### Calculated Debye temperature, Young's modulus and bulk modulus of crystals of space group Imm2

For 13 crystals of space group Imm2, the Debye temperature, Young's modulus and bulk modulus were calculated with MACE-MPA-0, using MACE. The results are given in the table below.

```json
[
  {"crystal": "HfNb3O8", "elastic Debye temperature (K)": 495.95, "Young's modulus (GPa)": 206.1, "bulk modulus (GPa)": 212.8},
  {"crystal": "ScTa2VO8", "elastic Debye temperature (K)": 528.51, "Young's modulus (GPa)": 233.8, "bulk modulus (GPa)": 199.6},
  {"crystal": "Hf2Ti4TaNbO16", "elastic Debye temperature (K)": 525.77, "Young's modulus (GPa)": 214.1, "bulk modulus (GPa)": 180.8},
  {"crystal": "CoNiMoSi6", "elastic Debye temperature (K)": 514.90, "Young's modulus (GPa)": 184.9, "bulk modulus (GPa)": 165.3},
  {"crystal": "CoCu3Ag", "elastic Debye temperature (K)": 316.31, "Young's modulus (GPa)": 121.0, "bulk modulus (GPa)": 127.1},
  {"crystal": "Ga2B3P5", "elastic Debye temperature (K)": 516.62, "Young's modulus (GPa)": 137.5, "bulk modulus (GPa)": 102.2},
  {"crystal": "Al3As2P", "elastic Debye temperature (K)": 409.93, "Young's modulus (GPa)": 102.0, "bulk modulus (GPa)": 89.2},
  {"crystal": "Ga3As2P", "elastic Debye temperature (K)": 337.95, "Young's modulus (GPa)": 100.9, "bulk modulus (GPa)": 73.3},
  {"crystal": "Ge5Sn3C2", "elastic Debye temperature (K)": 229.07, "Young's modulus (GPa)": 56.7, "bulk modulus (GPa)": 71.5},
  {"crystal": "Ga3In2As5", "elastic Debye temperature (K)": 247.88, "Young's modulus (GPa)": 65.9, "bulk modulus (GPa)": 55.9},
  {"crystal": "MnCrS2", "elastic Debye temperature (K)": 324.21, "Young's modulus (GPa)": 67.4, "bulk modulus (GPa)": 43.9},
  {"crystal": "GaIn4Sb5", "elastic Debye temperature (K)": 190.13, "Young's modulus (GPa)": 49.3, "bulk modulus (GPa)": 42.3},
  {"crystal": "Ba2Si3", "elastic Debye temperature (K)": 218.18, "Young's modulus (GPa)": 42.9, "bulk modulus (GPa)": 37.0}
]
```

In most cases, a higher bulk modulus goes together with a higher Young's modulus. One exception: Ge5Sn3C2 has a higher bulk modulus than MnCrS2 (71.5 GPa against 43.9 GPa), while the Young's modulus of Ge5Sn3C2 is lower (56.7 GPa against 67.4 GPa).

The bulk modulus ranges from 37.0 GPa for Ba2Si3 to 212.8 GPa for HfNb3O8. The mean bulk modulus is 197.7 GPa for the 3 crystals that contain oxygen, and 80.8 GPa for all the others.